Each of the 15 films with (11-20) faces in this table comes with its band gap, ionisation energy and electron affinity, as calculated with PW91 in GPAW. Before these calculations, the structures had been relaxed with PBEsol.

| crystal | crystal structure | film | band gap (eV) | ionisation energy (eV) | electron affinity (eV) |
|---|---|---|---|---|---|
| MgTiNi2Bi2(11-20) | R3m | 4.3 Å | 0.286 | 4.15 | 3.87 |
| ScGaN2(11-20) | P3m1 | 5.0 Å | 1.559 | 4.51 | 2.95 |
| GaInBP3(11-20) | P3m1 | 7.5 Å | 0.958 | 5.08 | 4.12 |
| Ga2InAs2P(11-20) | P3m1 | 8.1 Å | 1.146 | 5.12 | 3.97 |
| Ga2AsP(11-20) | R3m | 5.9 Å | 0.307 | 5.15 | 4.85 |
| ZnCd2Te3(11-20) | P3m1 | 9.0 Å | 1.645 | 5.27 | 3.62 |
| InN(11-20) | wurtzite | 3.5 Å | 1.247 | 5.55 | 4.30 |
| ZnCdHgSe3(11-20) | P3m1 | 6.3 Å | 1.299 | 5.56 | 4.26 |
| ZnHgSeS(11-20) | R3m | 4.1 Å | 1.901 | 5.71 | 3.80 |
| Zn2TeSe(11-20) | P3m1 | 4.1 Å | 3.003 | 5.74 | 2.74 |
| Al2GaAsP2(11-20) | P3m1 | 3.9 Å | 2.002 | 5.78 | 3.77 |
| Zn2SeS(11-20) | R3m | 7.8 Å | 2.212 | 5.91 | 3.70 |
| SrCaF4(11-20) | R-3m | 7.9 Å | 5.570 | 6.72 | 1.15 |
| AlGaO3(11-20) | R3c | 9.8 Å | 2.317 | 7.13 | 4.82 |
| BeO(11-20) | wurtzite | 5.4 Å | 5.833 | 7.37 | 1.54 |

BeO(11-20) has the largest band gap in the table, at 5.833 eV, and MgTiNi2Bi2(11-20) the smallest, at 0.286 eV. The ionisation energy generally follows the band gap. Crystals with a larger band gap mostly show a higher ionisation energy, even if not all of them do. Not every crystal fits. ScGaN2(11-20) has a band gap of 1.559 eV and Ga2AsP(11-20) one of 0.307 eV, so the band gap of ScGaN2(11-20) is larger. Yet the ionisation energy of ScGaN2(11-20) is lower: 4.51 eV against 5.15 eV.